### Values of volume per atom, Fermi velocity and formation energy across crystals of space group Fm-3m

For this entry we calculated the volume per atom, Fermi velocity and formation energy of 6 crystals of space group Fm-3m, using PBE as implemented in VASP.

| crystal | volume per atom (Å³) | mean Fermi velocity (×10⁵ m/s) | formation energy (eV/atom) |
|---|---|---|---|
| TaNb3 | 18.1 | 5.219 | 0.00 |
| Ga3Au | 18.6 | 10.951 | -0.04 |
| Ni3Sb | 13.1 | 5.068 | -0.11 |
| ZrZn3 | 16.5 | 5.161 | -0.15 |
| AlCu3 | 12.6 | 11.735 | -0.17 |
| AlNi3 | 11.4 | 3.026 | -0.39 |

No crystal in the table has a formation energy above that of TaNb3 (0.00 eV/atom) or below that of AlNi3 (-0.39 eV/atom). If you sort by formation energy, you will see the volume per atom climb along with it for most of the crystals, though not for every one. Take TaNb3 (formation energy 0.00 eV/atom, volume per atom 18.1 Å³) and Ga3Au (formation energy -0.04 eV/atom, volume per atom 18.6 Å³). The first has the higher formation energy, but its volume per atom is smaller, which goes against the trend.